Band gap, mean nearest-neighbour distance and formation energy of crystals that contain potassium

For 14 crystals that contain potassium, the band gap, mean nearest-neighbour distance and formation energy were calculated with PBE. The calculations were run in VASP, and the results are collected in the table. Unlike the other columns, the mean atomic mass follows directly from the formula. These results do not indicate which of the crystals can be made. Some of them have so far existed only on paper.

\begin{tabular}{lrrrrr}
\hline
crystal & structure & band gap (eV) & mean nearest-neighbour distance (Å) & formation energy (eV/atom) & mean atomic mass (u) \\
\hline
KInBP2HO9 & P-1 & 4.1 & 1.574 & -2.12 & 25 \\
K2NaNb3O9 & P3m1 & 2.4 & 2.056 & -2.55 & 35 \\
K4NaCl5 & R-3m & 4.9 & 3.104 & -1.94 & 36 \\
KLaTi2O6 & I-42m & 1.9 & 2.104 & -3.03 & 37 \\
KSc2TaO6 & P4mm & 1.9 & 2.086 & -2.86 & 41 \\
KCuCl3 & cubic perovskite & 0.0 & 2.631 & -1.11 & 42 \\
K2ZrZnS4 & F-43m & 1.7 & 2.831 & -0.98 & 45 \\
K4Si7Sn5P12 & Pm & 1.2 & 2.488 & -0.23 & 47 \\
K3Cd2Cl7 & I4/mmm & 2.5 & 2.779 & -1.53 & 49 \\
KLiTe2H2 & Pm & 2.3 & 2.029 & -0.44 & 51 \\
K3PtO2 & P4\_2/mnm & 0.0 & 2.339 & -0.97 & 57 \\
RbKSeBr6 & P4\_2/mmc & 1.7 & 2.870 & -1.00 & 76 \\
K6CdTe4 & P6\_3mc & 1.7 & 3.246 & -0.98 & 78 \\
KLiAu2S2 & Amm2 & 1.9 & 2.511 & -0.67 & 84 \\
\hline
\end{tabular}

Among the listed crystals, the formation energy is highest for K4Si7Sn5P12, at -0.23 eV/atom, and lowest for KLaTi2O6, at -3.03 eV/atom. In general, the formation energy is higher where the mean atomic mass is higher.

An exception is found for K6CdTe4 and K4Si7Sn5P12: the mean atomic mass of K6CdTe4 is higher (78 u against 47 u), yet its formation energy is lower (-0.98 eV/atom against -0.23 eV/atom). Another exception is given by KLaTi2O6 and KInBP2HO9. The higher mean atomic mass is found for KLaTi2O6 (37 u against 25 u), but its formation energy of -3.03 eV/atom is lower than the -2.12 eV/atom of KInBP2HO9. The 5 crystals that contain oxygen have a mean formation energy of -2.31 eV/atom, the others one of -0.99 eV/atom.